**Table of formation energy and effective electron mass for crystals that contain strontium**

The table lists the formation energy and effective electron mass of 13 crystals that contain strontium, calculated with r2SCAN in VASP. These calculations do not show whether every crystal listed can actually be made. Some are known only on paper.

| crystal | formation energy (eV/atom) | electron mass (mₑ) |
|---|---|---|
| SrS2 (I4/mmm) | -1.529 | 1.08 |
| Sr3AsBr3 (Pm-3m) | -2.192 | 0.41 |
| Sr2I2O (Cmmm) | -2.272 | 0.64 |
| Cs3Sr2PbCl9 (P-3m1) | -2.317 | 0.76 |
| Sr2WTeO8 (I-4) | -2.431 | 1.02 |
| Sr2HfPbO6 (C2/m) | -2.844 | 0.41 |
| BaSrZrSnO6 (I-4) | -3.086 | 0.51 |
| BaSrHfSnO6 (R-3m) | -3.122 | 0.40 |
| BaSr2Nb2O8 (R3m) | -3.181 | 0.45 |
| Sr6ZrO8 (Fm-3m) | -3.203 | 0.53 |
| BaSrTi2O6 (Cm) | -3.474 | 0.82 |
| Sr2ZrHfO6 (I4/m) | -3.690 | 0.66 |
| Ba2Sr2ZrHf3O12 (P-1) | -3.713 | 0.57 |

The effective electron mass is largest for SrS2, with 1.08 mₑ, and smallest for BaSrHfSnO6, with 0.40 mₑ. The effective electron mass does not follow the formation energy in any evident manner here.